**Computed values of minimum direct gaps for crystals that contain hydrogen**

The following table gives 11 crystals that contain hydrogen together with their minimum direct gaps, as obtained from SCC-DFTB+LJ calculations run in DFTB+ 25.1. Before these calculations, the structures had been relaxed with another method, r2SCAN+D3(BJ). The mean atomic mass in the table is not a calculated result. It follows directly from the chemical formula.

```
crystal    structure  minimum direct gap (eV)  mean atomic mass (u)
H3C4N            P-1                    0.300                     8
H15C14SO         P-1                    1.568                     7
H16C11S2         P-1                    1.720                     7
H10C15O2         P-1                    2.295                     8
H8C16S3   P2_12_12_1                    2.557                    11
H8C13S          P2/c                    2.602                     9
H8C9S         P2_1/c                    2.710                     8
H8C13O          P2/c                    2.977                     8
H8C16O3   P2_12_12_1                    3.281                     9
H3C4O         P2_1/c                    3.490                     8
H16C11O2         P-1                    3.571                     6
```

- At one end of the range is H16C11O2, whose minimum direct gap is largest in the table at 3.571 eV, and at the other end is H3C4N, whose minimum direct gap is smallest, at 0.300 eV.
- In this table the mean atomic mass and the minimum direct gap show no clear relation to each other.
- Taking the mean minimum direct gap of the 6 crystals that contain oxygen gives 2.864 eV, and the same mean for all the others gives 1.978 eV.